In the table, 10 crystals of space group P3m1 are listed together with their formation energy, density and mean nearest-neighbour distance, obtained from SevenNet-l3i5 calculations performed in SevenNet. No calculation is involved in the mean atomic mass, which is determined by the formula.

```json
[
  {"crystal": "SrGaSiH", "formation energy (eV/atom)": -0.405, "mean atomic mass (u)": 47, "density (g/cm³)": 4.10, "mean nearest-neighbour distance (Å)": 2.12},
  {"crystal": "Mg8SeS7", "formation energy (eV/atom)": -1.396, "mean atomic mass (u)": 31, "density (g/cm³)": 2.19, "mean nearest-neighbour distance (Å)": 2.47},
  {"crystal": "AlGa4InN6", "formation energy (eV/atom)": -0.525, "mean atomic mass (u)": 42, "density (g/cm³)": 5.71, "mean nearest-neighbour distance (Å)": 1.97},
  {"crystal": "AlGa5Sb6", "formation energy (eV/atom)": -0.132, "mean atomic mass (u)": 92, "density (g/cm³)": 5.12, "mean nearest-neighbour distance (Å)": 2.68},
  {"crystal": "PdTeSe", "formation energy (eV/atom)": -0.315, "mean atomic mass (u)": 104, "density (g/cm³)": 7.59, "mean nearest-neighbour distance (Å)": 2.63},
  {"crystal": "Si3GeO8", "formation energy (eV/atom)": -2.456, "mean atomic mass (u)": 24, "density (g/cm³)": 2.17, "mean nearest-neighbour distance (Å)": 1.62},
  {"crystal": "In3CuAg", "formation energy (eV/atom)": 0.027, "mean atomic mass (u)": 103, "density (g/cm³)": 7.86, "mean nearest-neighbour distance (Å)": 2.81},
  {"crystal": "Ga2CO", "formation energy (eV/atom)": -0.489, "mean atomic mass (u)": 42, "density (g/cm³)": 5.42, "mean nearest-neighbour distance (Å)": 1.98},
  {"crystal": "Al3NiPt", "formation energy (eV/atom)": -0.838, "mean atomic mass (u)": 67, "density (g/cm³)": 7.40, "mean nearest-neighbour distance (Å)": 2.50},
  {"crystal": "Cu3TeSe2", "formation energy (eV/atom)": -0.095, "mean atomic mass (u)": 79, "density (g/cm³)": 6.13, "mean nearest-neighbour distance (Å)": 2.46}
]
```

The formation energies range from −2.456 eV/atom for Si3GeO8 to 0.027 eV/atom for In3CuAg. When the crystals are compared in pairs, the one with the higher mean atomic mass usually also has the higher formation energy. Compare PdTeSe and Cu3TeSe2: the mean atomic mass is higher for PdTeSe (104 u against 79 u), whereas the formation energy of PdTeSe is lower (−0.315 eV/atom against −0.095 eV/atom). This does not follow the tendency.